**Films that contain platinum: work function and density of states near the Fermi level**

Listed below are 7 films that contain platinum together with their work function and density of states near the Fermi level, each obtained from an r2SCAN calculation in the unnamed plane-wave code. Each structure had already been relaxed with PBE, and these calculations were performed on the resulting geometries.

<table>
<tr><th>crystal</th><th>crystal structure</th><th>film</th><th>work function (eV)</th><th>DOS within 0.2 eV of the Fermi level (states/eV per atom)</th></tr>
<tr><td>Fe3CoNiPt(010)</td><td>Amm2</td><td>7.4 Å</td><td>4.65</td><td>0.858</td></tr>
<tr><td>NiPtSiGe(010)</td><td>P2_1/m</td><td>5.4 Å</td><td>4.79</td><td>0.549</td></tr>
<tr><td>PdPt5Si3(100)</td><td>C2</td><td>6.1 Å</td><td>5.17</td><td>0.270</td></tr>
<tr><td>TiPt8(001)</td><td>I4/mmm</td><td>7.9 Å</td><td>5.28</td><td>0.940</td></tr>
<tr><td>Al3Co3Ni2Pt2(11-20)</td><td>–</td><td>8 Å, Co at the surface</td><td>4.48</td><td>0.492</td></tr>
<tr><td>Pt2SiGe(010)</td><td>Pmc2_1</td><td>18.2 Å</td><td>4.67</td><td>0.357</td></tr>
<tr><td>Ba2AuPtAs2(11-20)</td><td>P-6m2</td><td>8.9 Å</td><td>3.41</td><td>0.563</td></tr>
</table>

No clear relationship between the work function and the density of states near the Fermi level emerges from this table. The density of states near the Fermi level ranges from 0.270 states/eV per atom for PdPt5Si3(100) up to 0.940 states/eV per atom for TiPt8(001).